### Point defects in crystals that contain oxygen: calculated change in volume per atom and distance to the site's neighbours

This table reports calculated change in volume per atom and distance to the site's neighbours for 16 point defects in crystals that contain oxygen. The calculations used MACE-MPA-0 in MACE.

| crystal | crystal structure | defect | change in volume (%) | mean distance to neighbours (Å) |
|---|---|---|---|---|
| PbTiO3 | P4mm | 16.7% N | -4.28 | 1.77 |
| SrHfO3 | Imma | Ba-doped, cell of 30 atoms | 1.10 | 2.79 |
| SiO2 | P3_221 | 11.1% Ga | 5.37 | 1.83 |
| K2MoO4 | spinel | 12.5% V | -0.60 | 1.76 |
| SiGeO4 | P-42_1m | 12.5% N | 1.52 | 1.86 |
| BiFeO3 | R3c | Mn-doped, cell of 30 atoms | -0.33 | 2.08 |
| GaCuO2 | P6_3/mmc | Ni-doped, cell of 32 atoms | -0.32 | 1.88 |
| Li2TiSiO5 | P4/nmm | Bi-doped, cell of 36 atoms | 5.08 | 2.09 |
| Sr3V2O8 | R-3m | 25% Sn | 3.51 | 1.95 |
| Na2TaNbO6 | R3 | Zn-doped, cell of 30 atoms | -1.67 | 2.23 |
| Li2NbBiO6 | R-3 | Zr-doped, cell of 40 atoms | 0.62 | 2.11 |
| LiH3C3N3ClO3 | R3m | S-doped, cell of 56 atoms | -0.27 | 2.06 |
| MgZn2O3 | P3m1 | Au-doped, +0.75% biaxial strain in the (0001) plane, cell of 24 atoms | 2.15 | 2.27 |
| Na2Mn3O7 | P-1 | N-doped, cell of 24 atoms | 1.43 | 2.05 |
| MnSiO4 | Cmmm | Al-doped, cell of 36 atoms | -0.79 | 1.89 |
| CdSnO3 | Pnma | 4.17% Se | 3.83 | 2.49 |

No clear relation between distance to the site's neighbours and change in volume per atom is apparent in this table. The mean change in volume per atom is 2.79 % among the 4 crystals that contain silicon and 0.43 % among the remainder.